**Worked example: electron affinity, band gap and ionisation energy of films that contain germanium**

For this exercise, 17 films that contain germanium were calculated with PBE in Quantum ESPRESSO, and the table gives their electron affinity, band gap and ionisation energy. The structures were not relaxed with the same method: that step was done earlier with PBEsol.

| crystal | crystal structure | film | electron affinity (eV) | band gap (eV) | ionisation energy (eV) |
|---|---|---|---|---|---|
| SiGe2C(11-20) | P3m1 | 7.1 Å | 4.2 | 0.165 | 4.40 |
| Sc2GeTe3Se(010) | Imm2 | 8.7 Å | 4.2 | 0.280 | 4.43 |
| Mg4Be2Ge3(111) | – | 11 Å, Be at the surface | 4.5 | 0.333 | 4.87 |
| Si3GeBr(010) | – | 13 Å, H-capped, Br at the surface | 4.8 | 0.477 | 5.25 |
| Ge3Se2O4(101) | – | 7 Å, Se at the surface | 4.6 | 0.691 | 5.24 |
| MgGeN2(11-20) | P3m1 | 9.6 Å | 4.0 | 0.813 | 4.82 |
| Si3GeSn2(100) | I-4m2 | 8.3 Å, H-capped | 3.6 | 0.885 | 4.50 |
| SiGe(110) | zinc blende | 13.8 Å, H-capped | 3.5 | 0.926 | 4.47 |
| Si2Ge(110) | C2/m | 11.1 Å, H-capped | 3.6 | 1.214 | 4.79 |
| HfGeO4(100) | Cmmm | 13.1 Å | 6.6 | 1.311 | 7.89 |
| TiGeO4(001) | P-42_1m | 17.6 Å | 4.2 | 1.567 | 5.73 |
| ZnGeN2(010) | Pna2_1 | 9.6 Å | 4.3 | 1.673 | 5.97 |
| SiGe2Sn(11-20) | R3m | 4.1 Å, H-capped | 3.1 | 1.857 | 4.95 |
| GeO2(101) | – | 7 Å, O at the surface | 5.0 | 2.310 | 7.29 |
| SiGeO4(001) | P2_1/c | 9.4 Å | 4.5 | 2.665 | 7.13 |
| SiGeN2O(100) | – | 10 Å, N at the surface | 3.8 | 2.925 | 6.74 |
| ZrGeO4(100) | I-4m2 | 3.8 Å | 4.4 | 3.317 | 7.73 |

Of the crystals in the table, ZrGeO4(100) has the largest band gap, 3.317 eV, and SiGe2C(11-20) the smallest, 0.165 eV. On the whole, a higher ionisation energy goes with a larger band gap in this table. Not every pair follows this. Although Si3GeBr(010) has a higher ionisation energy than Si2Ge(110) (5.25 eV against 4.79 eV), its band gap is smaller (0.477 eV against 1.214 eV). The trend also fails for Mg4Be2Ge3(111) and SiGe(110): Mg4Be2Ge3(111) has the higher ionisation energy of the two (4.87 eV against 4.47 eV), but its band gap is smaller, 0.333 eV compared with 0.926 eV for SiGe(110). Averaged over the 7 crystals that contain oxygen, the band gap is 2.112 eV, against 0.862 eV for the remaining crystals.